This section reports calculated mean nearest-neighbour distance, electron affinity, band gap and surface energy for 9 films with (100) faces. All values come from PBEsol calculations carried out in Quantum ESPRESSO.

| crystal | crystal structure | film | mean nearest-neighbour distance (Å) | electron affinity (eV) | band gap (eV) | surface energy (J/m²) |
|---|---|---|---|---|---|---|
| AlGaInN3(100) | C2/m | 22.5 Å | 2.059 | 6.41 | 0.15 | 2.2 |
| BaPbO3(100) | I4/mcm | 9.0 Å | 2.217 | 5.55 | 0.43 | 0.8 |
| TiO2(100) | P4_2/mnm | 11.5 Å | 1.871 | 5.53 | 2.12 | 0.9 |
| ZrHfSe4(100) | I-4m2 | 5.3 Å | 2.528 | 5.04 | 0.79 | 0.3 |
| HfNbNO3(100) | P2_1 | 9.9 Å | 1.979 | 4.50 | 2.53 | 1.4 |
| NbGaO4(100) | C2/m | 11.9 Å | 1.890 | 4.42 | 3.29 | 1.2 |
| HfTiO4(100) | I-4m2 | 5.8 Å | 1.888 | 4.06 | 2.58 | 0.9 |
| Mg3Br4F2(100) | I4/mmm | 7.7 Å | 2.256 | 3.45 | 3.91 | 0.1 |
| BaSrZrTiO6(100) | I-4 | 8.6 Å | 2.057 | 3.15 | 2.83 | 1.1 |

The band gap and the electron affinity broadly move in opposite directions: entries whose band gap is larger mostly have an electron affinity that is smaller. An exception is TiO2(100) compared with ZrHfSe4(100): although the band gap of TiO2(100) is larger (2.12 eV against 0.79 eV), its electron affinity is larger (5.53 eV against 5.04 eV).